### A look at the formation energy and mean nearest-neighbour distance of crystals of space group Immm

For this comparison I took 9 crystals of space group Immm and calculated their formation energy and mean nearest-neighbour distance with LDA, using SIESTA.

```
crystal   formation energy (eV/atom)  mean nearest-neighbour distance (Å)
YSc4N5                       -2.4928                               2.2191
Co2NiSi6                     -0.5948                               2.2844
Nb2WCN2                      -0.9647                               2.1564
Sc2AlN3                      -2.2384                               2.1129
ZrNb2CN2                     -1.5394                               2.2009
NbVSn2O8                     -2.3890                               1.9836
CoNi2Si6                     -0.5400                               2.2907
Co2RuSi6                     -0.4938                               2.3094
Nb3RuO8                      -2.7035                               1.9927
```

The formation energy and the mean nearest-neighbour distance largely move in step: the higher the one, the larger the other, as a rule. Nb2WCN2 and YSc4N5 break the pattern. With -0.9647 eV/atom, Nb2WCN2 has the higher formation energy (against -2.4928 eV/atom for YSc4N5), while its mean nearest-neighbour distance of 2.1564 Å is smaller than the 2.2191 Å of YSc4N5. If I separate the 3 crystals that contain silicon from the others, their mean formation energy comes to -0.5429 eV/atom, compared with -2.0546 eV/atom. If I sort the table by formation energy, Co2RuSi6 comes out on top at -0.4938 eV/atom and Nb3RuO8 at the bottom at -2.7035 eV/atom.